Calculated outward shift of the neighbours and gap between filled and empty levels of sulfur vacancies

The table lists the outward shift of the neighbours and gap between filled and empty levels of 11 sulfur vacancies, calculated with LDA in SIESTA.

| crystal | crystal structure | defect | mean outward shift of neighbours (Å) | gap between filled and empty levels (eV) |
|---|---|---|---|---|
| CdZnS2 | R3m | S vacancy (next to 1 Cd and 3 Zn), cell of 27 atoms | −0.22 | 1.9 |
| MgCd2S3 | P3m1 | S vacancy (next to 1 Cd and 3 Mg), cell of 23 atoms | −0.25 | 1.7 |
| Zn4SeS3 | P3m1 | S vacancy (site 1 of 3), cell of 31 atoms | −0.33 | 1.1 |
| In2SeS | – | S vacancy, sheet, cell of 35 atoms | −0.28 | 1.0 |
| In4Se3S | P3m1 | S vacancy, cell of 31 atoms | −0.25 | 0.4 |
| Cd5Te2SeS2 | R3m | S vacancy (site 2 of 2), cell of 29 atoms | −0.21 | 0.4 |
| WSeS | Pm | S vacancy (site 1 of 4), cell of 23 atoms | −0.04 | 0.3 |
| WS2 | P6_3/mmc | S vacancy, cell of 23 atoms | −0.04 | 0.3 |
| Mo2SeS3 | P3m1 | S vacancy (site 2 of 3), cell of 23 atoms | −0.02 | 0.1 |
| Mo2TeSeS2 | P3m1 | S vacancy (site 2 of 2), cell of 23 atoms | −0.01 | 0.0 |
| ZrSn3S8 | C2/m | S vacancy (site 1 of 4), cell of 23 atoms | 0.02 | 0.0 |

The outward shift of the neighbours and the gap between filled and empty levels tend to move in opposite directions across the table. The S vacancy in CdZnS2 and the S vacancy in In2SeS run against this trend. The gap between filled and empty levels of the S vacancy in CdZnS2 is larger (1.9 eV versus 1.0 eV), while its outward shift of the neighbours is larger (−0.22 Å versus −0.28 Å). The S vacancy in ZrSn3S8 has the largest outward shift of the neighbours in the table, at 0.02 Å, while the S vacancy in Zn4SeS3 has the smallest, at −0.33 Å.